**Tin-doped crystals: distance to the site's neighbours and change in volume per atom**

This table gives distance to the site's neighbours and change in volume per atom for 13 tin-doped crystals. Calculations done in MACE at the MACE-MPA-0 level.

```
crystal	crystal structure	defect	mean distance to neighbours (Å)	change in volume (%)
YGaO3	P6_3cm	Sn-doped, cell of 30 atoms	2.0768	2.263
TiNbAl6	P4/mmm	Sn-doped, cell of 32 atoms	2.8589	1.385
GaP	zinc blende	Sn-doped, cell of 32 atoms	2.5666	2.384
GaInSbP	P3m1	Sn-doped, +2% biaxial strain in the (0001) plane, cell of 36 atoms	2.8375	0.278
InB2N3	P3m1	Sn-doped, cell of 48 atoms	2.1173	0.190
Si	Ia-3	Sn-doped, cell of 32 atoms	2.6044	1.750
AlFeBi2O6	R3	Sn-doped, cell of 30 atoms	2.1456	-0.729
In3AsP2	Pmm2	Sn-doped, cell of 24 atoms	2.7702	2.519
LiInO2	I4_1/amd	Sn-doped, cell of 32 atoms	2.1347	-0.644
Al4As3P	Amm2	Sn-doped, cell of 64 atoms	2.6026	0.357
Mo3Ge	Pm-3n	Sn-doped, cell of 32 atoms	2.8354	1.164
WSi2	I4/mmm	Sn-doped, cell of 48 atoms	2.7737	1.311
AlGa2P3	C222	Sn-doped, cell of 24 atoms	2.5384	1.778
```

Checked change in volume per atom against distance to the site's neighbours. No clear relation in this set. Sn-doped In3AsP2 has the largest change in volume per atom in the table, 2.519 %. Sn-doped AlFeBi2O6 has the smallest, -0.729 %.